The volume per atom, density and minimum direct gap of some crystals of three elements

We calculated the volume per atom, density and minimum direct gap of 11 crystals of three elements with LDA+U. The calculations were run in SIESTA 5.4.2. The results are in the table. Unlike the other columns, the mean atomic mass is not calculated. It is taken from the formula.

| crystal | volume per atom (Å³) | mean atomic mass (u) | density (g/cm³) | minimum direct gap (eV) |
|---|---|---|---|---|
| Na2FeO3 (Cmc2_1) | 13.3 | 25 | 3.112 | 0.66 |
| TiSiO4 (F-43m) | 20.6 | 23 | 1.882 | 4.51 |
| LiCuO (I4/mmm) | 10.8 | 29 | 4.423 | 2.16 |
| PbTiO3 (cubic perovskite) | 11.9 | 61 | 8.424 | 1.95 |
| Si3SnO8 (Immm) | 8.8 | 28 | 5.204 | 3.54 |
| TiSiO4 (I-4) | 20.6 | 23 | 1.882 | 4.48 |
| TiSiO4 (P6_3mc) | 20.6 | 23 | 1.884 | 4.24 |
| TiSiO4 (P2) | 16.4 | 23 | 2.365 | 3.92 |
| BiVO4 (I4_1/a) | 12.5 | 54 | 7.155 | 2.31 |
| TiGeO4 (Cmmm) | 9.9 | 31 | 5.154 | 1.29 |
| HfGeO4 (Cmmm) | 10.8 | 53 | 8.066 | 1.41 |

Crystals with a higher mean atomic mass mostly have a smaller minimum direct gap. This is a trend, not a strict rule. An exception is BiVO4. Its mean atomic mass is higher than that of Na2FeO3, at 54 u against 25 u. Its minimum direct gap is larger, though, at 2.31 eV against 0.66 eV.